This section looks at 13 point defects in crystals that contain aluminium. For each of them, the maximum gap near the Fermi level and maximum atomic spin moment were calculated with HSE06, using VASP. Before these calculations, the crystal structures were relaxed with r2SCAN, which is another method.

```
crystal     crystal structure                                      defect  max. gap near the Fermi level (eV)  max. spin moment of an atom (μB)
Zn3Al2S6                   R3                                     4.17% P                                 3.2                               0.2
HfTiAl4O10               Amm2  Al vacancy (site 1 of 2), cell of 47 atoms                                 1.9                               0.7
Al3AsPN                  Imm2                 N vacancy, cell of 29 atoms                                 0.4                               0.0
AlN                 rock salt                  Si-doped, cell of 54 atoms                                 4.2                               0.3
ScAlN2                   P3m1                   C-doped, cell of 36 atoms                                 2.2                               0.4
Al2O3                    R-3c                  Li-doped, cell of 40 atoms                                 7.1                               0.4
LuScAl2O6               P-3m1                   F-doped, cell of 30 atoms                                 5.3                               0.2
AlAgO2                   R-3m                  Hg-doped, cell of 28 atoms                                 2.0                               0.1
AlIn2N3                  P3m1  In vacancy (site 2 of 4), cell of 35 atoms                                 0.6                               0.6
InAlN2                   P3m1                Al vacancy, cell of 35 atoms                                 0.5                               0.5
YAlO3                    Pnma                  Pb-doped, cell of 40 atoms                                 2.9                               0.3
AlS                         –           Ge-doped, sheet, cell of 36 atoms                                 2.6                               0.2
GaAl3N4                  P3m1  Al vacancy (site 3 of 3), cell of 31 atoms                                 1.4                               0.6
```

For this set of crystals, the maximum atomic spin moment does not follow the maximum gap near the Fermi level in any obvious way.